Table of band gaps for crystals that contain aluminium

I calculated the band gaps of 10 crystals that contain aluminium with r2SCAN, using Quantum ESPRESSO 7.5, and the values are collected in the table below. The atomic positions and cells were taken from a prior PBEsol relaxation. I added the mean atomic mass for comparison, but it comes straight from the formula rather than from the calculations.

| crystal | band gap (eV) | mean atomic mass (u) |
|---|---|---|
| AlF3 (R-3c) | 8.79 | 21 |
| AlF3 (ReO3 type) | 8.56 | 21 |
| YAlO3 (Pnma) | 6.40 | 33 |
| YAlO3 (Imma) | 5.04 | 33 |
| AlN (zinc blende) | 3.90 | 20 |
| TiAl2N3 (Cmcm) | 0.00 | 24 |
| Al2CoCu (P4/mmm) | 0.00 | 44 |
| VAl (WC type) | 0.00 | 39 |
| TiAl2Co3 (P-3m1) | 0.00 | 46 |
| AlNi6Cu (P4/mmm) | 0.00 | 55 |

I see a general trend: a larger band gap usually comes with a lower mean atomic mass. Compare YAlO3 (Pnma) with AlN. The band gap of YAlO3 (Pnma) is 6.40 eV, that of AlN 3.90 eV, but the mean atomic mass of YAlO3 (Pnma), 33 u, is higher than that of AlN, 20 u.